The table below lists band gaps for 11 crystals of space group P-4m2 that contain oxygen. These are calculated values, obtained with PBEsol using FLEUR. All structures used here come from an earlier relaxation with PBE. The mean atomic mass column comes from the chemical formula alone, not from the calculations.

```
crystal,mean atomic mass (u),band gap (eV)
HfTiO4,48.39,2.34
MgZnO2,30.42,1.81
HfSnO4,60.20,1.70
Zr3HfO8,48.35,4.05
ZrTiO4,33.85,2.35
ZrNbO4,41.35,0.00
Hf3TiO8,59.28,2.26
ZrHf3O8,62.89,4.29
Rb3K3Ag2O2,62.14,0.20
LuNbO4,55.31,1.37
Hf3SnO8,65.18,2.41
```

In this table there is no clear relation between the mean atomic mass and the band gap. The band gap is largest for ZrHf3O8, with 4.29 eV, and smallest for ZrNbO4, with 0.00 eV. Splitting the table helps here: the 6 crystals that contain hafnium average 2.84 eV in band gap, the others 1.15 eV.